### Density of states near the Fermi level and surface energy of films that contain carbon

We consider 11 films that contain carbon. Their density of states near the Fermi level and surface energy were calculated at the PBEsol level with Quantum ESPRESSO and are listed in the table.

```json
[
  {"crystal": "ZrTiC(11-20)", "crystal structure": "R3m", "film": "6.4 Å", "DOS within 0.2 eV of the Fermi level (states/eV per atom)": 1.020, "surface energy (J/m²)": 2.79},
  {"crystal": "ZrNbCN(11-20)", "crystal structure": "P3m1", "film": "4.7 Å", "DOS within 0.2 eV of the Fermi level (states/eV per atom)": 0.744, "surface energy (J/m²)": 3.19},
  {"crystal": "Sc2CO(10-10)", "crystal structure": "R-3m", "film": "3.7 Å", "DOS within 0.2 eV of the Fermi level (states/eV per atom)": 0.605, "surface energy (J/m²)": 2.32},
  {"crystal": "Zr3CN2(001)", "crystal structure": "Immm", "film": "4.9 Å", "DOS within 0.2 eV of the Fermi level (states/eV per atom)": 0.332, "surface energy (J/m²)": 2.84},
  {"crystal": "WSiC2(11-20)", "crystal structure": "P6_3mc", "film": "4.6 Å", "DOS within 0.2 eV of the Fermi level (states/eV per atom)": 0.325, "surface energy (J/m²)": 2.24},
  {"crystal": "Zr2TaC3(001)", "crystal structure": "I4/mmm", "film": "6.9 Å", "DOS within 0.2 eV of the Fermi level (states/eV per atom)": 0.289, "surface energy (J/m²)": 1.78},
  {"crystal": "MgBC(11-20)", "crystal structure": "P-6m2", "film": "5.7 Å", "DOS within 0.2 eV of the Fermi level (states/eV per atom)": 0.277, "surface energy (J/m²)": 1.77},
  {"crystal": "Al2CS(11-20)", "crystal structure": "R3m", "film": "5.1 Å", "DOS within 0.2 eV of the Fermi level (states/eV per atom)": 0.240, "surface energy (J/m²)": 0.96},
  {"crystal": "HfTa2C3(110)", "crystal structure": "I4/mmm", "film": "9.0 Å", "DOS within 0.2 eV of the Fermi level (states/eV per atom)": 0.217, "surface energy (J/m²)": 1.75},
  {"crystal": "Si2C(11-20)", "crystal structure": "P3m1", "film": "8.0 Å", "DOS within 0.2 eV of the Fermi level (states/eV per atom)": 0.197, "surface energy (J/m²)": 1.50},
  {"crystal": "HfC(001)", "crystal structure": "rock salt", "film": "13.9 Å", "DOS within 0.2 eV of the Fermi level (states/eV per atom)": 0.129, "surface energy (J/m²)": 1.95}
]
```

The surface energy and the density of states near the Fermi level broadly rise together: a higher surface energy usually goes with a higher density of states near the Fermi level. HfC(001) runs against this trend. Its surface energy is higher than that of Al2CS(11-20) (1.95 J/m² against 0.96 J/m²), yet its density of states near the Fermi level is lower (0.129 states/eV per atom against 0.240 states/eV per atom). The highest density of states near the Fermi level in the table belongs to ZrTiC(11-20) (1.020 states/eV per atom), and the lowest to HfC(001) (0.129 states/eV per atom).